Listed below are 15 crystals that contain oxygen and their Poisson's ratio and Young's modulus, each computed in LAMMPS with rigid-ion Morse. Calculations of this kind do not show whether all of these crystals can be made, and some of them exist only on paper.

```
crystal,Poisson's ratio,Young's modulus (GPa)
Ti2GeO6 (C222),0.411,52.4
MgZn6O7 (Imm2),0.384,101.8
TiSiO4 (Pmma),0.362,90.2
Li2TiCoO4 (C2/m),0.337,117.9
Sr2MnO3 (C2/c),0.329,64.6
Mg4SiSnO8 (C2/m),0.308,168.7
Al2SnO5 (Cmcm),0.306,221.2
Ba3Sr2CaO6 (P-62m),0.295,82.4
SrMgO2 (Pnma),0.282,94.6
LiAlCo2O4 (C2/m),0.277,249.8
BaSrGe2O6 (Fm-3m),0.276,260.1
GeSn3O8 (P2/m),0.271,313.6
SiGe3O8 (P2/m),0.270,397.6
Ba3SrSn4O12 (Im-3m),0.252,229.1
Co2Ni3O5 (R-3m),0.251,266.9
```

Of the crystals listed, Ti2GeO6 has the highest Poisson's ratio, 0.411, and Co2Ni3O5 has the lowest Poisson's ratio, 0.251. An inverse relation between Poisson's ratio and Young's modulus is observed: a higher Poisson's ratio mostly goes with a lower Young's modulus. Compare Li2TiCoO4 and Ba3Sr2CaO6: the Poisson's ratio is higher for Li2TiCoO4 (0.337 against 0.295), whereas the Young's modulus of Li2TiCoO4 is higher (117.9 GPa against 82.4 GPa). This does not follow the tendency. For the subset of 3 crystals that contain titanium, the average Poisson's ratio amounts to 0.370, whereas the other crystals average 0.292. A comparison of SrMgO2 and LiAlCo2O4 shows that a similar Poisson's ratio (0.282, 0.277) does not imply a similar Young's modulus (94.6 GPa, 249.8 GPa).